Calculated values of band gaps for a set of crystals that contain vanadium

This table collects 8 crystals that contain vanadium. Their band gaps were calculated with GPAW at the SCAN level. The structures used here were relaxed beforehand with r2SCAN. No calculation was needed for the mean atomic mass, because it is set by the formula of each crystal.

| crystal | structure | mean atomic mass (u) | band gap (eV) |
|---|---|---|---|
| Ta3VS10 | Amm2 | 65 | 0.6 |
| V2Mo2Si5Ge3 | Amm2 | 54 | 0.0 |
| Ta3VSe10 | Amm2 | 99 | 0.4 |
| TiTa2VC2 | Pm | 81 | 0.0 |
| VCu3S4 | P-43m | 46 | 1.2 |
| MgVN2 | P3m1 | 26 | 0.0 |
| Ta3VO10 | Amm2 | 54 | 2.3 |
| TiVW2C2 | Pm | 82 | 0.0 |

If you compare mean atomic mass with band gap row by row, no consistent trend shows up.